The following table summarises the density and formation energy obtained so far for 10 crystals of space group P3m1 that contain sulfur. Every value comes from a calculation with PET-OMat-S, run in UPET.

```
crystal     density (g/cm³)  formation energy (eV/atom)
Hg4Se3S               7.445                       −0.17
CdSnPbS3              6.106                       −0.48
ZnCd2Te2S             5.197                       −0.44
Zn6Te2Se3S            5.077                       −0.61
Mg2Hg2SeS3            5.008                       −0.74
ZnCd7S8               4.526                       −0.66
Zn4TeS3               4.498                       −0.68
MgZn2HgS4             4.455                       −0.77
MgCd2SeS2             4.122                       −0.87
RbLiS2                2.367                       −0.73
```

The highest density in the table belongs to Hg4Se3S (7.445 g/cm³), and the lowest to RbLiS2 (2.367 g/cm³). As the formation energy becomes higher, the density generally becomes higher as well, though a few crystals may depart from this pattern. Against this trend, Zn4TeS3 combines a higher formation energy than Mg2Hg2SeS3 (−0.68 eV/atom versus −0.74 eV/atom) with a density that is lower (4.498 g/cm³ versus 5.008 g/cm³). Although the formation energy of Mg2Hg2SeS3 (−0.74 eV/atom) is very close to that of RbLiS2 (−0.73 eV/atom), the two differ clearly in density, with 5.008 g/cm³ against 2.367 g/cm³.